## Crystals of space group P6_3mc that contain nitrogen, with calculated band gaps

This table gives the band gaps of 13 crystals of space group P6_3mc that contain nitrogen. The values come from PBE calculations run in CP2K 2026.2. No calculation was needed for the mean atomic mass. The formula determines it.

| crystal | band gap (eV) | mean atomic mass (u) |
|---|---|---|
| LiCSN | 4.4 | 16.25 |
| AlNO4 | 4.1 | 17.50 |
| Al2BN3 | 4.4 | 17.80 |
| ScAl2N3 | 3.2 | 23.49 |
| Al2GaN3 | 3.1 | 27.62 |
| Al2InN3 | 1.2 | 35.13 |
| ScGa2N3 | 2.1 | 37.74 |
| Y2AlN3 | 1.7 | 41.14 |
| Ga2InN3 | 0.5 | 49.38 |
| AlIn2N3 | 0.4 | 49.77 |
| NbMoCN | 0.0 | 53.72 |
| MoN | 0.0 | 54.98 |
| WN | 0.0 | 98.92 |

The mean atomic mass mostly falls as the band gap rises. Crystals with a larger band gap usually show a lower mean atomic mass. Al2BN3 and AlNO4 form an exception. The band gap of Al2BN3 is 4.4 eV, against 4.1 eV for AlNO4. The mean atomic mass of Al2BN3 is 17.80 u, which is higher than the 17.50 u of AlNO4. Split the table by whether the crystals contain indium. The 3 that do have a mean band gap of 0.7 eV. The others average 2.3 eV. Measured band gaps are usually larger than those calculated with PBE.